### The density and minimum direct gap of crystals that contain nitrogen

Each of the 10 crystals that contain nitrogen below appears with its density and minimum direct gap. The values come from calculations with WC in SIESTA.

| crystal | structure | density (g/cm³) | minimum direct gap (eV) |
|---|---|---|---|
| Sc3InN4 | R-3m | 5.5 | 1.6 |
| Y3AlN4 | R-3m | 5.6 | 1.1 |
| AlGa2N3 | Cm | 5.2 | 2.4 |
| Hf3Si3N8 | Pm | 6.5 | 2.2 |
| Y6ZnSiN8 | Pm | 4.9 | 1.2 |
| Sc3InN4 | Pm-3m | 5.4 | 0.6 |
| AlIn5N6 | P31m | 6.4 | 0.3 |
| Ge3N4 | P6_3/m | 5.1 | 1.8 |
| Hf2N2O | I4/mmm | 7.8 | 2.1 |
| Zr3N4 | Fd-3m | 5.8 | 0.7 |

Knowing the density of a crystal here tells little about its minimum direct gap. Of all entries, Hf2N2O shows the highest density (7.8 g/cm³), while Y6ZnSiN8 shows the lowest (4.9 g/cm³).